This table holds calculated values of band gaps for 10 crystals that contain oxygen. The calculations used r2SCAN and were run in VASP. Before these calculations, all structures were relaxed with a different method, PBEsol. The mean atomic mass is not a result of the calculations. It follows directly from the formula.

| crystal | mean atomic mass (u) | band gap (eV) |
|---|---|---|
| TiO2 (P4_2/nmc) | 27 | 2.82 |
| Hf3WO8 (Cmmm) | 71 | 0.00 |
| MoBi2O6 (Cmce) | 68 | 0.37 |
| Cd2SiSnO6 (R3) | 47 | 2.26 |
| Li2NbSbO6 (R-3) | 32 | 3.32 |
| InCuSn2O6 (Pmm2) | 51 | 0.00 |
| Ba2NbRuO6 (Pmmm) | 56 | 0.00 |
| ZnGeO3 (C2/c) | 37 | 2.45 |
| CaMgO4 (P2_1/c) | 21 | 4.13 |
| MgSc2GeO6 (P4/mmm) | 28 | 1.33 |

Crystals with a larger band gap mostly have a lower mean atomic mass. MoBi2O6 and InCuSn2O6 go against this tendency. MoBi2O6 has the larger band gap (0.37 eV against 0.00 eV), yet its mean atomic mass, 68 u, is higher than that of InCuSn2O6, 51 u. The comparison of ZnGeO3 with MgSc2GeO6 gives one more exception. With 2.45 eV, the band gap of ZnGeO3 is larger than the 1.33 eV of MgSc2GeO6, but the mean atomic mass of ZnGeO3 is higher, 37 u against 28 u.